Volume per atom and Young's modulus of crystals of four elements, calculated values

Using SevenNet with SevenNet-l3i5, the volume per atom and Young's modulus were calculated for 13 crystals of four elements, and the results are collected below.

\begin{tabular}{lrrr}
\hline
crystal & structure & volume per atom (Å³) & Young's modulus (GPa) \\
\hline
Ti2VCN2 & P3m1 & 9.420 & 379.31 \\
ZrSiGe2O8 & Pmmm & 10.369 & 276.61 \\
Ta2NbSi9C12 & P31m & 11.346 & 237.49 \\
LuYTa2O8 & P2 & 12.648 & 117.13 \\
Al3CoNiPt & P4mm & 12.857 & 106.98 \\
Nb2AlCo7Mo3 & R3m & 12.942 & 203.36 \\
Y4Zr3HfO14 & R-3m & 13.481 & 220.30 \\
Ca2ZrHfO6 & P4/mmm & 14.124 & 218.11 \\
YSc2Ga2N5 & I-4m2 & 14.178 & 138.31 \\
Ti3NbAl2C2 & P-6m2 & 14.191 & 181.58 \\
AlIn5As4N2 & Pmm2 & 22.394 & 56.37 \\
MgBePb2As4 & I-4 & 26.956 & 33.38 \\
GaIn4As4P & R3m & 27.820 & 62.74 \\
\hline
\end{tabular}

As a rule, though not without exception, the crystals with a larger volume per atom show a lower Young's modulus. Ca2ZrHfO6 and LuYTa2O8 run against this tendency. The volume per atom of Ca2ZrHfO6 is larger (14.124 Å³ against 12.648 Å³), yet its Young's modulus is higher (218.11 GPa against 117.13 GPa). Ti3NbAl2C2 and Al3CoNiPt also do not follow the trend. The volume per atom is larger for Ti3NbAl2C2 (14.191 Å³) than for Al3CoNiPt (12.857 Å³), while the Young's modulus of Ti3NbAl2C2 (181.58 GPa) is higher than that of Al3CoNiPt (106.98 GPa). Separating the table into the 3 crystals that contain arsenic and the rest gives mean values of Young's modulus of 50.83 GPa and 207.92 GPa, respectively.